# Computed maximum zone-centre phonon frequency without LO shift, Young's modulus, electron–phonon coupling constant and transverse speed of sound of crystals that contain tungsten

The table below lists the maximum zone-centre phonon frequency without LO shift, Young's modulus, electron–phonon coupling constant and transverse speed of sound of 11 crystals that contain tungsten, calculated with PBEsol in the unnamed plane-wave code.

| crystal | structure | max. phonon at Γ, no LO shift (cm⁻¹) | Young's modulus (GPa) | electron–phonon coupling λ | transverse speed of sound (km/s) |
|---|---|---|---|---|---|
| NbWMo2 | Cmmm | 252.6 | 306.6 | 0.25 | 3.1 |
| Ti2VWSi4 | Pmm2 | 434.6 | 141.0 | 0.59 | 2.8 |
| WMoC | Pmn2_1 | 711.3 | 445.6 | 0.65 | 3.6 |
| Co2WMo | Cmmm | 261.8 | 354.1 | 0.27 | 3.2 |
| Ti2TaW5 | I4/mmm | 287.6 | 194.1 | 0.58 | 2.1 |
| Ta2WN3 | P-6 | 670.1 | 373.6 | 0.67 | 3.1 |
| TaWMoP3 | P-6 | 427.4 | 356.2 | 0.23 | 3.7 |
| TaW3 | Cmmm | 212.5 | 343.0 | 0.19 | 2.6 |
| TaNbRuW | F-43m | 245.9 | 313.2 | 0.42 | 2.9 |
| NbW2CN2 | Amm2 | 671.9 | 576.2 | 0.53 | 4.2 |
| Zr3WSi2 | Fmm2 | 392.7 | 262.5 | 0.40 | 3.6 |

At the upper end of the electron–phonon coupling constant values is Ta2WN3 with 0.67. At the lower end is TaW3 with 0.19. Crystals with a larger electron–phonon coupling constant tend to have a higher maximum zone-centre phonon frequency without LO shift as well, although the trend is not strict. One departure from the trend: TaNbRuW has a larger electron–phonon coupling constant than TaWMoP3 (0.42 versus 0.23), while its maximum zone-centre phonon frequency without LO shift is lower (245.9 cm⁻¹ versus 427.4 cm⁻¹). A comparison of Ti2VWSi4 with NbW2CN2 also runs against the trend. With 0.59 against 0.53, Ti2VWSi4 has the larger electron–phonon coupling constant, but its maximum zone-centre phonon frequency without LO shift of 434.6 cm⁻¹ is lower than that of NbW2CN2, which is 671.9 cm⁻¹.